Listed here are 6 point defects in crystals that contain bromine together with their maximum atomic spin moment and maximum gap near the Fermi level. The values come from r2SCAN+rVV10 calculations run in VASP. The structures used here come from an earlier relaxation with r2SCAN.

```
crystal      crystal structure                                                defect  max. spin moment of an atom (μB)  max. gap near the Fermi level (eV)
CsCdBr3       cubic perovskite                                                25% Au                               0.4                               0.337
Mg4AsBr3Cl2              P-62m  Mg vacancy (next to 2 As and 3 Br), cell of 29 atoms                               0.4                               1.462
Ca2Br3Cl                    Pm                            Bi-doped, cell of 24 atoms                               0.4                               2.115
LiBr                  wurtzite                          Br vacancy, cell of 35 atoms                               0.0                               3.506
Li6PBrO5                 F-43m                           P vacancy, cell of 51 atoms                               1.0                               3.943
CsK3IBr3                 Pm-3m                          Cs vacancy, cell of 31 atoms                               0.1                               4.636
```

Among these crystals, the P vacancy in Li6PBrO5 has the largest maximum atomic spin moment (1.0 μB) and the Br vacancy in LiBr the smallest (0.0 μB). No clear trend links the maximum gap near the Fermi level to the maximum atomic spin moment in the data shown.